Below are the Fermi velocity, degree of spin polarisation near the Fermi level and maximum atomic spin moment of 13 crystals that contain iron. They were calculated, not measured. The method was LDA, and the program was GPAW. Before these calculations, all structures were relaxed with rev-vdW-DF2.

| crystal | mean Fermi velocity (×10⁵ m/s) | degree of spin polarisation (%) | max. spin moment of an atom (μB) |
|---|---|---|---|
| FeSe (zinc blende) | 3.574 | 3 | 0.36 |
| MnFeTeSe (Pmm2) | 2.969 | 7 | 1.92 |
| Fe2AsI (P4mm) | 2.980 | 10 | 2.19 |
| Fe2AsCl (P4mm) | 2.803 | 13 | 2.21 |
| FeCuTeSe (Pmm2) | 2.570 | 21 | 2.40 |
| Fe2TeSe (P4mm) | 2.402 | 21 | 1.60 |
| Fe2PCl (P4mm) | 2.324 | 27 | 2.01 |
| CdFeO2 (P4/mmm) | 3.328 | 64 | 2.81 |
| FeSe (rock salt) | 2.367 | 75 | 2.58 |
| FeI2 (CdI2 type) | 0.876 | 98 | 3.25 |
| FeI2 (P-3m1) | 0.858 | 98 | 3.24 |
| FeCl2 (R-3m) | 1.394 | 100 | 3.39 |
| FeCl2 (CdI2 type) | 1.382 | 100 | 3.39 |

- Crystals with a higher Fermi velocity mostly have a lower degree of spin polarisation near the Fermi level.
- CdFeO2 and Fe2AsCl go against this tendency. CdFeO2 has the higher Fermi velocity, 3.328 ×10⁵ m/s against 2.803 ×10⁵ m/s. Yet its degree of spin polarisation near the Fermi level is higher, 64 % against 13 %.
- Fe2TeSe and FeSe (rock salt) have nearly the same Fermi velocity, 2.402 ×10⁵ m/s and 2.367 ×10⁵ m/s. Their degrees of spin polarisation near the Fermi level differ clearly, 21 % against 75 %.
- The mean Fermi velocity is 1.571 ×10⁵ m/s for the 3 crystals that contain iodine. For the rest it is 2.511 ×10⁵ m/s.
- FeSe (zinc blende) has the highest Fermi velocity of the table, 3.574 ×10⁵ m/s. FeI2 (P-3m1) has the lowest, 0.858 ×10⁵ m/s.